Calculated formation energy and band gap of crystals that contain zirconium

For 8 crystals that contain zirconium, the formation energy and band gap were calculated with PBE+D3(BJ) in GPAW and are given in the table. The mean atomic mass is not a result of the calculations but follows from the formula.

| crystal | structure | formation energy (eV/atom) | mean atomic mass (u) | band gap (eV) |
|---|---|---|---|---|
| ZrGe2SnO8 | Pmm2 | -1.923 | 40 | 0.865 |
| ZrCl2 | R3m | -1.842 | 54 | 0.818 |
| Zr4SeS7 | P3m1 | -1.648 | 56 | 0.330 |
| ZrSnCl8 | P2 | -1.499 | 49 | 2.404 |
| ZrHfTaNbS8 | P2/m | -1.397 | 67 | 0.000 |
| ZrTiSe2S2 | Pm | -1.382 | 60 | 0.000 |
| ZrHfSn3Se5S5 | P3m1 | -0.890 | 79 | 0.383 |
| Zr2Pt3Se10 | P-3m1 | -0.761 | 104 | 0.000 |

For the 3 crystals that contain tin, the mean band gap is 1.217 eV, against 0.230 eV for the rest. As a tendency, the band gap and the mean atomic mass move in opposite directions. ZrHfSn3Se5S5 and ZrTiSe2S2 are one exception to this tendency: ZrHfSn3Se5S5 has the larger band gap (0.383 eV against 0.000 eV), yet its mean atomic mass is higher (79 u against 60 u).